### Values of formation energy and degree of spin polarisation near the Fermi level across crystals of three elements

Below are calculated formation energy and degree of spin polarisation near the Fermi level for 19 crystals of three elements. The method throughout is LDA, and the code is GPAW.

| crystal | structure | formation energy (eV/atom) | degree of spin polarisation (%) |
|---|---|---|---|
| MnGa2Co | Heusler | -0.13 | 81 |
| VCrO4 | Cmmm | -2.46 | 70 |
| Co2NiCu | Cm | 0.11 | 68 |
| FeCo2Ni3 | P2/m | -0.01 | 62 |
| CrCoAs | P4/nmm | -0.15 | 56 |
| MnCo2Si | Heusler | -0.41 | 51 |
| Co3Ag3Sn2 | R3m | 0.24 | 49 |
| AlFe3H | Pm-3m | -0.25 | 45 |
| VGaPt2 | Heusler | -0.37 | 42 |
| VMnO4 | Cmmm | -2.34 | 36 |
| CdNiPd2 | Pmm2 | -0.07 | 31 |
| FeNi3Pt4 | P-4m2 | -0.08 | 31 |
| TaAlCo6 | P4/mmm | -0.28 | 26 |
| NbAlCo6 | P4/mmm | -0.26 | 23 |
| Fe2NiCu | Cm | 0.10 | 20 |
| AlCo6Mo | P4/mmm | -0.21 | 14 |
| TaMnGe4 | C2/m | -0.11 | 10 |
| CoWAs | P4/nmm | 0.04 | 7 |
| CoRuSi | half-Heusler | -0.07 | 2 |

Of all the entries, MnGa2Co has the highest degree of spin polarisation near the Fermi level, at 81 %, and CoRuSi has the lowest, at 2 %. In this table, the formation energy and the degree of spin polarisation near the Fermi level show no clear relation to each other.